# Notes on volume per atom and density of crystals that contain boron

This table holds the volume per atom and density of 18 crystals that contain boron, calculated with LDA in SIESTA 5.4.2. The mean atomic mass column comes straight from the formula, not from the calculations.

```
crystal             mean atomic mass (u)  volume per atom (Å³)  density (g/cm³)
B4PN3 (Cm)                            15                   7.2            3.368
MgAgBO3 (P6_3/mmc)                    32                  10.1            5.239
Al2B4PN5 (Cm)                         17                  11.5            2.381
In3B2As3P2 (R3m)                      65                  20.8            5.202
Al4B3P7 (Cm)                          26                  16.1            2.634
AlB4PN4 (R3m)                         16                   7.7            3.382
VB2 (P6/mmm)                          24                   7.6            5.309
NiB (Cmcm)                            35                   7.7            7.519
InBP2 (P-4m2)                         47                  17.4            4.486
AlB3P4 (Pmm2)                         23                  17.0            2.237
AlB7P8 (Imm2)                         22                  16.3            2.227
MnB2 (P6/mmm)                         26                   7.2            5.894
V6BC3 (Amm2)                          35                   8.9            6.546
TaB2 (P6/mmm)                         68                   8.8           12.677
NaMgBO3 (C2/c)                        18                   9.6            3.053
WB2 (P6_3/mmc)                        68                   8.9           12.766
CoPdB2 (I-4m2)                        47                   8.7            8.902
Al2B3N5 (C2)                          16                   7.4            3.511
```

WB2 has the highest density in the table, 12.766 g/cm³, and AlB7P8 has the lowest density, 2.227 g/cm³. Sorting by mean atomic mass roughly sorts by density too, since higher mean atomic masses tend to come with higher densities. An exception is AlB7P8: its mean atomic mass is higher than that of B4PN3 (22 u against 15 u), yet its density is lower (2.227 g/cm³ against 3.368 g/cm³). Density is mean atomic mass divided by volume per atom. For AlB7P8 the mean atomic mass is higher than for B4PN3, but the volume per atom is larger still, 16.3 Å³ against 7.2 Å³. This outweighs the mass, so AlB7P8 comes out less dense. AlB3P4 and AlB4PN4 also go against the trend: AlB3P4 has the higher mean atomic mass (23 u against 16 u), yet its density is lower, 2.237 g/cm³ against 3.382 g/cm³ for AlB4PN4. The larger volume per atom of AlB3P4, 17.0 Å³ against 7.7 Å³ for AlB4PN4, makes it the less dense crystal, even with its heavier atoms. Density is mean atomic mass over volume per atom, so nothing else is needed to explain this. Mean density: 2.729 g/cm³ for the 6 crystals that contain aluminium, 6.747 g/cm³ for the others.